### Computed defect formation energy, maximum shift of a host atom and gap between filled and empty levels, oxygen vacancies

The table lists defect formation energy, maximum shift of a host atom and gap between filled and empty levels for 15 oxygen vacancies, calculated with PBE in the unnamed code.

| crystal | crystal structure | defect | defect formation energy (eV) | max. shift of a host atom (Å) | gap between filled and empty levels (eV) |
|---|---|---|---|---|---|
| TaCuO3 | Cmcm | O vacancy (3-fold site), cell of 29 atoms | 3.9 | 1.54 | 1.6 |
| GaBiO3 | R3c | O vacancy, cell of 29 atoms | 3.7 | 0.61 | 1.8 |
| ScGa3O6 | Cm | O vacancy (next to 2 Ga and 1 Sc), cell of 29 atoms | 4.6 | 0.57 | 1.7 |
| Al3InO6 | R3 | O vacancy (4-fold site), cell of 39 atoms | 4.5 | 0.54 | 2.6 |
| LaScTa2O8 | Cm | O vacancy (site 4 of 8), cell of 23 atoms | 6.3 | 0.39 | 1.0 |
| TiO2 | Pnnm | O vacancy, +1.5% biaxial strain in the (100) plane, cell of 47 atoms | -0.3 | 0.36 | 0.0 |
| MgZn5O6 | P3m1 | O vacancy (site 1 of 6), cell of 35 atoms | 3.7 | 0.28 | 1.1 |
| Zr2HfTiO8 | Pm | O vacancy (site 5 of 8), cell of 23 atoms | 4.5 | 0.28 | 0.7 |
| NbPO5 | P4/nmm | O vacancy (next to 1 P), cell of 27 atoms | 4.4 | 0.26 | 2.5 |
| MgZn2O3 | Cm | O vacancy (site 2 of 6), cell of 35 atoms | 4.2 | 0.21 | 1.8 |
| Hf3TiO8 | I-42m | O vacancy (4-fold site), cell of 23 atoms | 5.6 | 0.19 | 0.6 |
| Al4Bi2O9 | Pbam | O vacancy (site 2 of 4), cell of 29 atoms | 6.3 | 0.18 | 1.0 |
| La2O3 | P-3m1 | O vacancy (4-fold site), cell of 29 atoms | 6.4 | 0.12 | 0.5 |
| Y2O3 | C2/m | O vacancy (site 3 of 5), cell of 29 atoms | 6.3 | 0.08 | 1.0 |
| Al5HO8 | P6_3mc | O vacancy (site 3 of 4), cell of 27 atoms | 6.7 | 0.06 | 2.7 |

This table shows no consistent relation between the maximum shift of a host atom and the gap between filled and empty levels.